Calculated minimum direct gaps of crystals of space group R-3 that contain oxygen

In the table, calculated values of the minimum direct gaps are given for 9 crystals of space group R-3 that contain oxygen. The calculations were performed with SIESTA 5.4.2 at the PBE level. The mean atomic mass was determined from the formula of each crystal, not from the calculations.

| crystal | mean atomic mass (u) | minimum direct gap (eV) |
|---|---|---|
| LuGaO3 | 59 | 3.63 |
| ZnIn2SnO6 | 51 | 1.02 |
| La2TiZnO6 | 49 | 3.16 |
| InCuC2O6 | 30 | 0.36 |
| TiVO3 | 29 | 0.51 |
| ZrZnB2O6 | 27 | 4.03 |
| Li8PbO6 | 24 | 2.35 |
| Li8SnO6 | 18 | 3.78 |
| Li16Sb2N8O | 18 | 2.55 |

Within this table, the minimum direct gap shows no recognisable trend with the mean atomic mass. The minimum direct gap ranges from 0.36 eV for InCuC2O6 to 4.03 eV for ZrZnB2O6.